**Computed substitution energy and maximum atomic spin moment across point defects in crystals that contain aluminium**

The following table gives substitution energy and maximum atomic spin moment for each of 17 point defects in crystals that contain aluminium, as calculated at the r2SCAN level in VASP.

```
crystal       crystal structure                      defect  substitution energy (eV)  max. spin moment of an atom (μB)
MnAlO3                      P-1   F-doped, cell of 30 atoms                     -0.55                              4.43
AlGaIn2As2P2               Fmm2  Fe-doped, cell of 32 atoms                      1.94                              3.59
MnAlGe                   P4/nmm  Hg-doped, cell of 24 atoms                      1.50                              2.77
AlFe3                     Fm-3m  Hg-doped, cell of 32 atoms                      2.31                              2.65
AlInIr6                  P4/mmm  Co-doped, cell of 32 atoms                      0.31                              1.79
AlIr                  CsCl type  Co-doped, cell of 32 atoms                      0.57                              1.37
ZnAl2O4                  spinel  Ni-doped, cell of 56 atoms                      6.03                              0.94
TiAlCo2                 Heusler  Ga-doped, cell of 32 atoms                      0.42                              0.82
Al2GaCo3                 P4/mmm  Pb-doped, cell of 24 atoms                      2.94                              0.67
AlF3                       R-3c  Si-doped, cell of 32 atoms                      6.81                              0.43
Al2SiO5                     P-1  Zn-doped, cell of 32 atoms                      6.50                              0.32
ZnAlNO                   Pmc2_1  As-doped, cell of 32 atoms                      7.56                              0.30
AlN                    P6_3/mmc   C-doped, cell of 48 atoms                      4.58                              0.29
Al2CdSe4                    I-4  Au-doped, cell of 35 atoms                      2.34                              0.25
Al5GaN6                    P31m  Si-doped, cell of 36 atoms                      8.40                              0.22
AlGaB4N6                     Cm  Sn-doped, cell of 72 atoms                      8.60                              0.21
Sc2AlInO6                    R3  Cd-doped, cell of 40 atoms                      7.26                              0.12
```

Among these crystals, F-doped MnAlO3 has the largest maximum atomic spin moment (4.43 μB), while Cd-doped Sc2AlInO6 has the smallest (0.12 μB). The maximum atomic spin moment and the substitution energy tend to move in opposite directions: a larger maximum atomic spin moment usually comes with a lower substitution energy.

Not every pair follows the rule. For Hg-doped AlFe3 the maximum atomic spin moment is 2.65 μB and for Ga-doped TiAlCo2 it is 0.82 μB, yet the substitution energy of Hg-doped AlFe3 (2.31 eV) is higher than that of Ga-doped TiAlCo2 (0.42 eV). The same kind of deviation is seen between Si-doped AlF3 and Au-doped Al2CdSe4. The maximum atomic spin moment of Si-doped AlF3 is larger than that of Au-doped Al2CdSe4 (0.43 μB and 0.25 μB), and yet the substitution energy of Si-doped AlF3 is higher, at 6.81 eV against 2.34 eV. If the table is split into the 4 crystals that contain nitrogen and the remainder, the mean maximum atomic spin moment is 0.26 μB in the first group and 1.55 μB in the second.

Each defect is taken as neutral, and its energy is computed for atoms exchanged with the pure elements.